Crystals of three elements: minimum optical phonon frequency, maximum zone-centre phonon frequency without LO shift and volume per atom

This table covers 13 crystals of three elements. Listed are minimum optical phonon frequency, maximum zone-centre phonon frequency without LO shift and volume per atom, calculated at the SevenNet-0 level with SevenNet.

| crystal | structure | min. optical phonon at Γ (cm⁻¹) | max. phonon at Γ, no LO shift (cm⁻¹) | volume per atom (Å³) |
|---|---|---|---|---|
| MnFe3Co2 | P-3m1 | 104 | 252.78 | 10.789 |
| ScFeO3 | R-3 | 162 | 599.45 | 11.276 |
| ZrNbN2 | P4/nmm | 45 | 468.22 | 11.963 |
| TiAlNi2 | Heusler | 53 | 252.26 | 12.770 |
| ScNbFe4 | F-43m | 105 | 329.31 | 13.535 |
| SnPb2O6 | C2/m | 77 | 561.10 | 13.608 |
| TaVSi4 | C2/m | 121 | 332.74 | 13.893 |
| Al5BAs6 | Pmm2 | 64 | 561.00 | 21.778 |
| Zn2SeS | P3m1 | 68 | 260.96 | 21.918 |
| Zn4Te3Se | Pm-3m | −99 | 133.26 | 22.799 |
| LuPtBi | P4_2/mmc | 57 | 134.40 | 25.198 |
| In3Sb2P | I4/mmm | −95 | 234.22 | 26.694 |
| HgPtPb4 | I422 | −30 | 122.89 | 27.203 |

Values of maximum zone-centre phonon frequency without LO shift range from 122.89 cm⁻¹ for HgPtPb4 to 599.45 cm⁻¹ for ScFeO3. Crystals with a higher maximum zone-centre phonon frequency without LO shift mostly have a higher minimum optical phonon frequency as well. ZrNbN2 and MnFe3Co2 run against this tendency. ZrNbN2 has the higher maximum zone-centre phonon frequency without LO shift, 468.22 cm⁻¹ against 252.78 cm⁻¹, yet its minimum optical phonon frequency is lower: 45 cm⁻¹ against 104 cm⁻¹. A similar maximum zone-centre phonon frequency without LO shift does not mean a similar minimum optical phonon frequency: Zn4Te3Se and LuPtBi have 133.26 cm⁻¹ and 134.40 cm⁻¹, but −99 cm⁻¹ and 57 cm⁻¹.

Negative entries in the phonon table denote imaginary frequencies. Their presence shows that the structure is not stable in this form.